**Table of defect formation energy and outward shift of the neighbours for oxygen vacancies in crystals that contain oxygen**

For 9 oxygen vacancies in crystals that contain oxygen, the table gives the defect formation energy and outward shift of the neighbours as calculated with MACE-MPA-0 in MACE 0.3.16.

| crystal | crystal structure | defect | defect formation energy (eV) | mean outward shift of neighbours (Å) |
|---|---|---|---|---|
| HfTi3O8 | Cmmm | O vacancy (site 3 of 3), cell of 23 atoms | 4.359 | 0.33 |
| MgTiO3 | C2/m | O vacancy (3-fold site), cell of 29 atoms | 5.367 | 0.24 |
| La2Lu2Y2O9 | P3m1 | O vacancy (next to 1 Lu and 3 Y), cell of 44 atoms | 5.929 | 0.14 |
| Ba2TiNbO6 | P4/mmm | O vacancy (next to 2 Nb), cell of 29 atoms | 6.060 | 0.02 |
| Mg3ZnO4 | Pm-3m | O vacancy (next to 6 Mg), cell of 31 atoms | 7.460 | 0.02 |
| MgZn3O4 | Cm | O vacancy (site 4 of 8), cell of 31 atoms | 4.843 | -0.16 |
| NbRuO4 | Cmmm | O vacancy (next to 1 Nb and 2 Ru), cell of 23 atoms | 3.685 | -0.18 |
| Ba2NaTa3O9 | P-3m1 | O vacancy (5-fold site), cell of 29 atoms | 6.015 | -0.18 |
| KCaCO3F | P-6m2 | O vacancy, cell of 27 atoms | 4.437 | -0.26 |

Highest value of defect formation energy: the O vacancy in Mg3ZnO4, 7.460 eV. Lowest value: the O vacancy in NbRuO4, 3.685 eV. Between the outward shift of the neighbours and the defect formation energy there is no clear relation in this data. The defects considered carry no charge, and the reference for exchanged atoms is the pure elements.